The following table lists 10 films with (10-10) faces together with their work function, density of states near the Fermi level and surface energy, values that were obtained from PBEsol calculations carried out in Quantum ESPRESSO.

\begin{tabular}{lrrrrr}
\hline
crystal & crystal structure & film & work function (eV) & DOS within 0.2 eV of the Fermi level (states/eV per atom) & surface energy (J/m²) \\
\hline
Ta2NbN3(10-10) & P-62c & 9.0 Å & 4.6 & 0.52 & 3.47 \\
Ta2N(10-10) & P-31m & 18.2 Å & 4.1 & 0.51 & 3.18 \\
Ta2WN3(10-10) & P-62m & 4.5 Å & 4.5 & 0.65 & 3.16 \\
HfRe2(10-10) & P6\_3/mmc & 13.6 Å & 4.2 & 0.76 & 3.09 \\
Zr3C2N(10-10) & P6\_322 & 14.6 Å & 3.3 & 0.41 & 2.95 \\
Tc(10-10) & hcp & 4.7 Å & 4.6 & 1.16 & 2.93 \\
ScHfSi(10-10) & P6\_3/mmc & 8.1 Å & 3.3 & 1.07 & 1.74 \\
ScAuGe(10-10) & P6\_3mc & 11.2 Å & 4.8 & 0.51 & 1.66 \\
Sc2In(10-10) & P6\_3/mmc & 12.9 Å & 3.8 & 1.04 & 1.41 \\
NiBi(10-10) & NiAs type & 10.7 Å & 4.2 & 0.69 & 0.87 \\
\hline
\end{tabular}

The work function offers little guidance as to the surface energy here, since the two show no clear connection across the table.